Using VASP 6.6.1 with PBEsol, we computed the density of states near the Fermi level and mean nearest-neighbour distance of 11 films that contain palladium. The table gives the values.

```
crystal           crystal structure                     film  DOS within 0.2 eV of the Fermi level (states/eV per atom)  mean nearest-neighbour distance (Å)
Au3Pd(100)                   I4/mmm                    6.1 Å                                                      0.377                                2.809
LaInPd2(10-10)             P6_3/mmc                    8.0 Å                                                      0.654                                2.750
Au2Pd3(001)                       –  10 Å, Au at the surface                                                      1.263                                2.738
LaZnPd2(10-10)             P6_3/mmc                   11.4 Å                                                      0.493                                2.668
PdSn(001)                      Pnma                   12.6 Å                                                      0.466                                2.657
Hf3TaPd3Si2(001)                  –  11 Å, Ta at the surface                                                      0.876                                2.561
LiPd2Ge(110)                Heusler                    8.5 Å                                                      0.389                                2.522
FeNiPd(010)                    Imm2                    8.8 Å                                                      1.069                                2.484
Co5Pd2(110)                       –   9 Å, Pd at the surface                                                      1.101                                2.414
NiPdSi2(110)                   P4mm                    6.8 Å                                                      0.327                                2.355
CoPdSi2(100)                   P2_1                    4.6 Å                                                      0.523                                2.326
```

In this table, the mean nearest-neighbour distance and the density of states near the Fermi level showed no clear relation to each other.